For 10 crystals that contain sulfur, the band gaps were calculated in GPAW 26.7.0 with PBEsol. The results are tabulated here. Mean atomic mass: from the formula, not computed.

| crystal | structure | mean atomic mass (u) | band gap (eV) |
|---|---|---|---|
| CdSO4 | I-4 | 34.74 | 3.640 |
| Sb2TeS2 | I4/mmm | 87.05 | 0.000 |
| Zn4SiS6 | Cc | 43.81 | 1.581 |
| Cd4Te3S | Pm | 108.06 | 0.000 |
| Ag4TeS5 | I4/m | 71.94 | 0.000 |
| BaCu2S3 | Cmcm | 60.10 | 0.000 |
| CdS | P3m1 | 72.23 | 0.997 |
| ZrVS4 | Pc | 45.07 | 0.000 |
| Mg3ZnS4 | P-6m2 | 33.32 | 1.621 |
| SiGe2S6 | C2 | 40.63 | 1.510 |

A larger band gap mostly goes with a lower mean atomic mass in this table. Compare CdS and ZrVS4: band gap 0.997 eV against 0.000 eV, mean atomic mass 72.23 u against 45.07 u. Despite the larger band gap, CdS has the higher mean atomic mass.